# Crystals that contain tantalum, with computed density and volume per atom

The table below lists the density and volume per atom of 12 crystals that contain tantalum, as calculated with BLYP in VASP. The mean atomic mass is included for reference. It is fixed by the formula and does not come from the calculations.

\begin{tabular}{lrrr}
\hline
crystal & mean atomic mass (u) & density (g/cm³) & volume per atom (Å³) \\
\hline
LiTaO3 (R3c) & 47 & 7.03 & 11.14 \\
TaN (rock salt) & 97 & 14.43 & 11.22 \\
TaN (NiAs type) & 97 & 14.27 & 11.34 \\
TaN (WC type) & 97 & 14.27 & 11.34 \\
TaN (P-62m) & 97 & 13.50 & 11.99 \\
KTaO3 (cubic perovskite) & 54 & 6.63 & 13.43 \\
TaN (zinc blende) & 97 & 11.62 & 13.93 \\
TaSi2 (P6\_422) & 79 & 8.49 & 15.45 \\
Ta3N (P-3m1) & 139 & 14.93 & 15.48 \\
Ta3Cu (I4/mmm) & 152 & 14.24 & 17.68 \\
TaF3 (ReO3 type) & 59 & 5.47 & 18.06 \\
TaTe (CsCl type) & 154 & 12.01 & 21.34 \\
\hline
\end{tabular}

The density ranges from 5.47 g/cm³ for TaF3 to 14.93 g/cm³ for Ta3N. As a rule, though not without exceptions, the density is higher for those crystals whose mean atomic mass is higher. If TaTe is compared with TaN (rock salt), the tendency is seen to be reversed. The mean atomic mass of TaTe (154 u) is higher than that of TaN (rock salt) (97 u), whereas its density (12.01 g/cm³) is lower than that of TaN (rock salt) (14.43 g/cm³). Although the atoms of TaTe are heavier, TaTe is the less dense of the two. This is explained by the volume per atom: 21.34 Å³ for TaTe against 11.22 Å³ for TaN (rock salt). Since density is mean atomic mass divided by volume per atom, the larger volume more than makes up for the heavier atoms. A mean density of 13.84 g/cm³ is obtained for the 6 crystals that contain nitrogen, and one of 8.98 g/cm³ for the rest.